### A comparison of minimum direct gap, electron affinity and ionisation energy among films with (11-20) faces

This section collects the minimum direct gap, electron affinity and ionisation energy of 7 films with (11-20) faces. Every value was obtained from LDA calculations carried out in GPAW. Structural relaxation had been carried out with HSE06 before the properties were calculated.

| crystal | crystal structure | film | minimum direct gap (eV) | electron affinity (eV) | ionisation energy (eV) |
|---|---|---|---|---|---|
| SrGeTeO6(11-20) | P312 | 10.2 Å | 1.835 | 5.25 | 7.089 |
| RbGaSbH(11-20) | P3m1 | 10.9 Å | 1.638 | 2.78 | 4.160 |
| ZnAlSbTe(11-20) | R3m | 8.7 Å | 1.672 | 3.86 | 5.193 |
| AlBPN(11-20) | P3m1 | 4.7 Å | 1.483 | 4.17 | 5.545 |
| MgS(11-20) | wurtzite | 10.1 Å | 3.171 | 3.49 | 6.666 |
| Zn2BeTeSe2(11-20) | P3m1 | 9.9 Å | 1.742 | 4.03 | 5.774 |
| ZnAlPS(11-20) | R3m | 9.6 Å | 1.975 | 4.21 | 5.967 |

- In these crystals, a larger minimum direct gap generally goes along with a higher ionisation energy.
- The trend does not hold for every pair. For RbGaSbH(11-20) the minimum direct gap is 1.638 eV, larger than the 1.483 eV of AlBPN(11-20), but the ionisation energy of RbGaSbH(11-20) is 4.160 eV, which is lower than the 5.545 eV found for AlBPN(11-20).
- The two ends of the range in ionisation energy are marked by SrGeTeO6(11-20), with 7.089 eV, and by RbGaSbH(11-20), with 4.160 eV.